# Defect formation energy, outward shift of the neighbours and maximum shift of a host atom across point defects in crystals that contain gallium

This table gives calculated defect formation energy, outward shift of the neighbours and maximum shift of a host atom for 10 point defects in crystals that contain gallium. The calculations used PBEsol and were run in Quantum ESPRESSO 7.5.

| crystal | crystal structure | defect | defect formation energy (eV) | mean outward shift of neighbours (Å) | max. shift of a host atom (Å) |
|---|---|---|---|---|---|
| GaIn2N3 | P3m1 | Ga vacancy (site 2 of 2), cell of 35 atoms | 7.0 | 0.5 | 0.6 |
| Al6GaSb2As5 | R3m | As-on-Sb antisite (next to 4 Al), cell of 42 atoms | −0.8 | −0.1 | 0.1 |
| GaAgO2 | R-3m | Ga vacancy, cell of 27 atoms | 7.7 | 0.2 | 0.2 |
| GaCuO2 | P6_3/mmc | Cu-on-Ga antisite, cell of 32 atoms | 3.4 | 0.0 | 0.0 |
| Al3Ga2P5 | Imm2 | Ga-on-Al antisite (site 1 of 2), cell of 30 atoms | 0.3 | 0.0 | 0.0 |
| Sc5GaN6 | P-6m2 | Sc vacancy (site 3 of 3), cell of 35 atoms | 10.2 | 0.1 | 0.2 |
| Ga5InN6 | P3m1 | Ga vacancy (site 2 of 5), cell of 35 atoms | 7.7 | 0.3 | 0.3 |
| Al2GaN3 | P3m1 | Al vacancy (site 1 of 2), cell of 23 atoms | 9.3 | 0.2 | 0.2 |
| GaInN2 | R3m | Ga vacancy, cell of 27 atoms | 7.1 | 0.3 | 0.4 |
| GaIn3As2P2 | Amm2 | Ga-on-In antisite (site 2 of 2), cell of 32 atoms | −0.2 | −0.1 | 0.1 |

The mean outward shift of the neighbours is 0.3 Å among the 5 crystals that contain nitrogen and 0.0 Å among the others. There is a clear tendency here. Where the maximum shift of a host atom is larger, the outward shift of the neighbours is usually larger too. The As-on-Sb antisite in Al6GaSb2As5 and the Cu-on-Ga antisite in GaCuO2 go against this. The As-on-Sb antisite in Al6GaSb2As5 has the larger maximum shift of a host atom (0.1 Å against 0.0 Å), yet its outward shift of the neighbours is smaller (−0.1 Å against 0.0 Å).

The defects are neutral. Their energies are for atoms exchanged with the pure elements.